# Crystals that contain tin compared by density and elastic constant C33

This table covers 8 crystals that contain tin. Their density and elastic constant C33 were calculated in UPET at the PET-MAD-S 1.6+D3(BJ) level. Mean atomic masses come from the chemical formulas, not from the calculations.

```
crystal    structure  mean atomic mass (u)  density (g/cm³)  C33 (GPa)
Si6SnC7          R3m                 26.52              4.0     490.03
SiSnC2           R3m                 42.70              5.4     428.58
Ba2SnPbF8       P4mm                 62.71              6.1      41.98
Pt3SnS8        P-3m1                 80.04              6.8      39.12
Ru4Ge3Sn          R3                 92.61             10.3     262.33
SnPbP2           R3m                 96.96              5.2      25.30
ZnSnPbSe4        I-4                101.02              5.5      32.73
GeSnTe4          I-4                116.96              5.6      35.92
```

In this set, the elastic constant C33 is highest for Si6SnC7 (490.03 GPa) and lowest for SnPbP2 (25.30 GPa). Broadly, a higher elastic constant C33 goes with a lower mean atomic mass in this set. Despite an elastic constant C33 of 35.92 GPa, higher than the 25.30 GPa of SnPbP2, GeSnTe4 has a mean atomic mass of 116.96 u, which is higher than the 96.96 u of SnPbP2.